## The formation energy, density and minimum direct gap of crystals that contain titanium

This section turns to 8 crystals that contain titanium, whose formation energy, density and minimum direct gap were computed with PBEsol as implemented in VASP and are listed in the table that follows. The mean atomic mass listed in the table is not a result of the calculations but follows directly from the chemical formula.

| crystal | formation energy (eV/atom) | mean atomic mass (u) | density (g/cm³) | minimum direct gap (eV) |
|---|---|---|---|---|
| Ti3Si3N8 (R3) | -1.193 | 24.28 | 3.653 | 1.679 |
| TiGe3O8 (C2/m) | -2.106 | 32.81 | 5.629 | 1.903 |
| TiSnO3 (Amm2) | -2.377 | 42.91 | 5.741 | 1.856 |
| Li4ZrTiSi2O10 (P4mm) | -2.836 | 21.28 | 3.364 | 3.509 |
| ZrTiO4 (P4/mmm) | -3.175 | 33.85 | 5.613 | 1.433 |
| SrTiO3 (P2_1/m) | -3.207 | 36.70 | 3.764 | 4.098 |
| Zr4TiO10 (I4/mmm) | -3.377 | 38.18 | 6.028 | 1.510 |
| Y2Ti2O7 (Fd-3m) | -3.468 | 35.05 | 5.043 | 2.836 |

- The density and the mean atomic mass broadly move together in this set, so that crystals with a higher density mostly show a higher mean atomic mass as well.
- TiGe3O8 runs against this tendency: its density of 5.629 g/cm³ is higher than that of SrTiO3 (3.764 g/cm³), yet its mean atomic mass, 32.81 u, is lower than the 36.70 u found for SrTiO3.
- Although the atoms of SrTiO3 are heavier, it is the less dense of the two, because they take up more room, with a volume per atom of 16.190 Å³ against 9.680 Å³ for TiGe3O8.
- The highest density in the table is found for Zr4TiO10, namely 6.028 g/cm³, and the lowest for Li4ZrTiSi2O10, namely 3.364 g/cm³.